Calculated net spin moments per atom of crystals of three elements

The table lists the net spin moments per atom of 10 crystals of three elements, calculated with PBEsol in CP2K. Before these calculations, the structures were relaxed with PBE, which is a different method. The mean atomic mass follows from the formula alone and does not come from the calculations.

```
crystal   structure  mean atomic mass (u)  net moment per atom (μB)
LaFeO3         R-3c                  48.6                       0.0
MnZnS2           Cm                  46.1                       0.0
SrRuO3       I4/mcm                  47.3                       0.0
TaMoO4         Cmmm                  56.8                       0.0
TaMnSi4        C2/m                  58.0                       0.1
LaTiO3         P3m1                  47.0                       0.2
La3MnBr3      Pm-3m                 101.6                       0.4
TaCoMo         P3m1                 111.9                       0.7
MnCuTe2        R-3m                  93.4                       1.0
Mn6Ni5Pt       P2/m                  68.2                       2.2
```

A mean net spin moment per atom of 0.1 μB is found for the 4 crystals that contain oxygen, while the other crystals average 0.7 μB. Crystals with a higher mean atomic mass tend to have a larger net spin moment per atom as well. TaMoO4 and LaTiO3 run against this tendency. TaMoO4 has the higher mean atomic mass of the two (56.8 u against 47.0 u), yet its net spin moment per atom is smaller (0.0 μB against 0.2 μB).